Given below are surface energy and mean nearest-neighbour distance of 21 films that contain palladium, as calculated with EAM using LAMMPS.

| crystal | crystal structure | film | surface energy (J/m²) | mean nearest-neighbour distance (Å) |
|---|---|---|---|---|
| AuPd(110) | CsCl type | 13.7 Å | 1.2 | 2.7080 |
| FeCoPd(110) | I4mm | 7.8 Å | 1.8 | 2.4914 |
| Pd2Pt3(100) | C2/m | 12.0 Å | 2.1 | 2.7081 |
| TiAgPd2(100) | Pmmn | 6.9 Å | 1.3 | 2.7734 |
| Au2Pd(001) | I4/mmm | 6.0 Å | 1.1 | 2.7549 |
| FeNi2Pd(100) | I4/mmm | 7.3 Å | 1.7 | 2.5344 |
| Co4Pd(010) | Immm | 5.3 Å | 2.0 | 2.5067 |
| Ag3Pd(100) | I4/mmm | 10.3 Å | 1.1 | 2.7940 |
| AgAu2Pd(11-20) | P-6m2 | 4.3 Å | 1.3 | 2.6701 |
| PdPt(101) | P4/mmm | 9.0 Å | 1.9 | 2.6637 |
| CoNiPd2(110) | Pmm2 | 10.6 Å | 1.6 | 2.5474 |
| CoNiPd(110) | I4mm | 3.7 Å | 1.8 | 2.4802 |
| Ni2Pd(001) | C2/c | 8.4 Å | 1.6 | 2.5343 |
| Fe3Pd(111) | Cu3Au type | 8.6 Å | 1.4 | 2.5738 |
| Ag2Pd(100) | C2/m | 9.2 Å | 1.1 | 2.7528 |
| FeNiPd(010) | Imm2 | 8.8 Å | 1.7 | 2.5501 |
| TaPd8(100) | I4/mmm | 16.5 Å | 1.6 | 2.7307 |
| Ni3Pd2(100) | C2/m | 7.3 Å | 1.8 | 2.5254 |
| NiPd(11-20) | WC type | 5.3 Å | 1.7 | 2.5166 |
| Ni5Pd(100) | C2/m | 18.6 Å | 1.7 | 2.5038 |
| FeCo2Pd(110) | P4mm | 5.6 Å | 1.8 | 2.4702 |

At 2.7940 Å, the mean nearest-neighbour distance of Ag3Pd(100) is the largest in the table. The smallest is that of FeCo2Pd(110), at 2.4702 Å. A tendency is seen: as the mean nearest-neighbour distance rises, the surface energy mostly falls. The trend is not followed by Pd2Pt3(100) and NiPd(11-20). The mean nearest-neighbour distance of Pd2Pt3(100) is larger (2.7081 Å, against 2.5166 Å for NiPd(11-20)), while the surface energy of Pd2Pt3(100), at 2.1 J/m², is higher than the 1.7 J/m² of NiPd(11-20). For AgAu2Pd(11-20) and PdPt(101), the mean nearest-neighbour distance is nearly identical (2.6701 Å, 2.6637 Å), while the surface energy is clearly different (1.3 J/m², 1.9 J/m²).